A table of change in volume per atom and distance to the site's neighbours for point defects in crystals that contain gallium

Using UPET 0.3.1 with PET-OMat-S, we obtained the change in volume per atom and distance to the site's neighbours of 13 point defects in crystals that contain gallium, listed below.

```
crystal,crystal structure,defect,change in volume (%),mean distance to neighbours (Å)
Al2GaP3,P3m1,11.1% Ge,-0.1,2.374
GaAlAs2,Cm,5.56% Si,-0.3,2.405
GaBi,P4/nmm,6.25% Cd,-0.2,3.197
Cr4AlGaC2,P-6m2,25% P,3.9,2.351
AlGaPN,Pmn2_1,12.5% Mn,-1.5,1.953
GaFe3,Fm-3m,25% Sn,3.9,2.591
AlGa4P5,R3m,25% Sn,6.7,2.639
Ga6Sb5As,Cm,"Sn-doped, cell of 36 atoms",1.7,2.852
Cr2GaC,P6_3/mmc,25% N,0.3,1.948
LiGa2Ir,I4/mmm,"25% Pd, +1.5% biaxial strain in the (001) plane",0.9,2.844
Ga3AlAs4,Pmm2,"Zn-doped, cell of 32 atoms",-0.2,2.469
GaCuTe2,I-42d,"12.5% Sn, +2% biaxial strain in the (001) plane",1.5,2.893
AlGa2Sb3,P3m1,12.5% Zn,-0.5,2.649
```

The change in volume per atom is largest for AlGa4P5 with 25% Sn (6.7 %) and smallest for AlGaPN with 12.5% Mn (−1.5 %). We find no clear connection between the change in volume per atom and the distance to the site's neighbours in this set.